### Calculated minimum direct gaps for crystals that contain germanium

The values in the following table, the minimum direct gaps of 12 crystals that contain germanium, were obtained from mBJ calculations in VASP. The calculations use crystal structures that had already been relaxed with another method, PBE. The mean atomic mass listed here follows from the formula and is not an outcome of the calculations.

| crystal | mean atomic mass (u) | minimum direct gap (eV) |
|---|---|---|
| TiBe2GeO6 (R3) | 23.45 | 4.214 |
| Si2GeN4 (I-42d) | 26.40 | 4.156 |
| ZrGeO4 (I-4m2) | 37.98 | 4.482 |
| ZnGeO2 (Cmc2_1) | 42.50 | 3.198 |
| In2Ge2O7 (C2/m) | 44.26 | 3.970 |
| SiGe (wurtzite) | 50.36 | 1.013 |
| ZrHfGe2O6 (P4/mmm) | 51.10 | 2.275 |
| GeS (rock salt) | 52.34 | 0.280 |
| HfGeO4 (P-4m2) | 52.52 | 2.509 |
| SiGe5 (P-62m) | 65.21 | 0.556 |
| GePbO2 (Cmc2_1) | 77.96 | 2.557 |
| Sc2GeTe3S (Imm2) | 82.49 | 0.746 |

Crystals with a higher mean atomic mass tend to have a smaller minimum direct gap. Not every pair fits, however. Compared with SiGe, GePbO2 has the higher mean atomic mass, 77.96 u against 50.36 u, and still its minimum direct gap of 2.557 eV is larger than the 1.013 eV of SiGe. The same departure appears when Sc2GeTe3S is set against GeS, since Sc2GeTe3S has the higher mean atomic mass of the two (82.49 u versus 52.34 u) while its minimum direct gap is larger, at 0.746 eV as opposed to 0.280 eV. The comparison of GeS with HfGeO4 shows that a similar mean atomic mass (52.34 u and 52.52 u) does not imply a similar minimum direct gap (0.280 eV and 2.509 eV).

These results say nothing about whether every crystal listed can be synthesised, and some are known only as computed structures.